Calculated values of maximum shift of a host atom and maximum gap near the Fermi level are reported here for 11 point defects in crystals that contain zirconium. All calculations used PBEsol as implemented in VASP.

```
crystal      crystal structure                                             defect  max. shift of a host atom (Å)  max. gap near the Fermi level (eV)
BaZr2PbO6                 Amm2                  Ba interstitial, cell of 31 atoms                            3.3                               1.645
Zr3N4                    I-43d                   F interstitial, cell of 29 atoms                            2.1                               0.652
Ba2ZrTiO6                 Amm2                  Ba interstitial, cell of 31 atoms                            0.8                               2.149
ZrTi2GeO8                   Cm                  Ti interstitial, cell of 37 atoms                            0.7                               1.675
ZrHf3O8                  P-42m         Hf vacancy (site 2 of 2), cell of 23 atoms                            0.3                               3.134
ZrTi3O8                   Cmmm  Zr-on-Ti antisite (site 2 of 2), cell of 24 atoms                            0.1                               2.145
ZrHfTi2O8                   P2  Hf-on-Ti antisite (site 2 of 2), cell of 24 atoms                            0.1                               3.280
ZrSi3GeSnN8                R3m                Ge-on-Si antisite, cell of 28 atoms                            0.1                               1.092
ZrCoBi            half-Heusler                       Bi vacancy, cell of 23 atoms                            0.0                               0.348
ZrHfSe2O2                 Pmm2                Zr-on-Hf antisite, cell of 24 atoms                            0.0                               0.662
ZrHfO4                  P2_1/m                Hf-on-Zr antisite, cell of 24 atoms                            0.0                               4.282
```

The maximum gap near the Fermi level ranges from 0.348 eV for the Bi vacancy in ZrCoBi to 4.282 eV for the Hf-on-Zr antisite in ZrHfO4. Within this set, maximum shift of a host atom does not follow maximum gap near the Fermi level in any clear way.